## Survey of mean nearest-neighbour distance, minimum direct gap and effective electron mass across crystals of space group I4/mmm that contain oxygen

The table below lists the mean nearest-neighbour distance, minimum direct gap and effective electron mass of 14 crystals of space group I4/mmm that contain oxygen, calculated with PBEsol in VASP 6.6.1.

| crystal | mean nearest-neighbour distance (Å) | minimum direct gap (eV) | electron mass (mₑ) |
|---|---|---|---|
| Ba4Sb2O | 3.00 | 0.50 | 0.160 |
| Ba8P4H2O | 2.78 | 0.55 | 0.216 |
| Rb2Li2Br2O | 2.57 | 2.10 | 0.351 |
| K2Na2Br2O | 2.49 | 1.14 | 0.362 |
| K4Br2O | 2.76 | 0.99 | 0.382 |
| CsAgO | 2.34 | 1.42 | 0.387 |
| Ba3PtO4 | 2.29 | 1.74 | 0.488 |
| CsLi2CuO2 | 2.13 | 2.42 | 0.500 |
| Ba2Ca3As2O2 | 2.68 | 1.09 | 0.550 |
| Sr4Ti3O10 | 2.10 | 2.14 | 0.596 |
| SiO2 | 1.61 | 5.47 | 0.600 |
| MgSc2O4 | 1.88 | 3.08 | 0.799 |
| Ba3Y2O6 | 2.29 | 2.54 | 1.291 |
| Sc2SO2 | 2.25 | 2.29 | 4.667 |

On the whole, a larger mean nearest-neighbour distance is accompanied by a smaller minimum direct gap. One departure from the trend concerns Ba3Y2O6 and Sr4Ti3O10. With 2.29 Å against 2.10 Å, Ba3Y2O6 has the larger mean nearest-neighbour distance, but its minimum direct gap (2.54 eV) is larger than that of Sr4Ti3O10 (2.14 eV). Rb2Li2Br2O and CsAgO likewise do not follow the tendency. Rb2Li2Br2O shows the larger mean nearest-neighbour distance, 2.57 Å compared with 2.34 Å for CsAgO, but its minimum direct gap, 2.10 eV, is larger than the 1.42 eV of CsAgO.